The density and formation energy of 9 crystals that contain antimony follow. They were calculated with ABINIT, using PBEsol. The mass column needs no calculation. The formula fixes it.

```
crystal          structure  density (g/cm³)  mean atomic mass (u)  formation energy (eV/atom)
Mg4AgPd3Sb4          P-43m             6.65                  84.3                     -0.5345
MgNiSb        half-Heusler             6.25                  68.3                     -0.4156
KSnSb               P6_3mc             4.32                  93.2                     -0.3334
Mg4Cu4Sn3Sb          P-43m             5.92                  69.1                     -0.2328
Al2GaSb2P             P3m1             4.26                  66.4                     -0.2028
Ga2In2SbAs2P            Pm             5.35                  84.0                     -0.1853
InNiSb        half-Heusler             8.26                  98.4                     -0.1764
GaInSb2               P3m1             5.63                 107.0                     -0.0659
In4BiSbP2             Pmm2             5.80                 106.5                     -0.0389
```

The density does not predict the mean atomic mass here. No clear tendency is visible. Same density, nearly: 4.32 g/cm³ for KSnSb, 4.26 g/cm³ for Al2GaSb2P. The mean atomic mass, however, is 93.2 u and 66.4 u. Split the table. The 3 crystals that contain gallium average 5.08 g/cm³ in density. The others average 6.20 g/cm³.

Not every crystal here has been made. Calculations of this kind cannot tell which ones can be.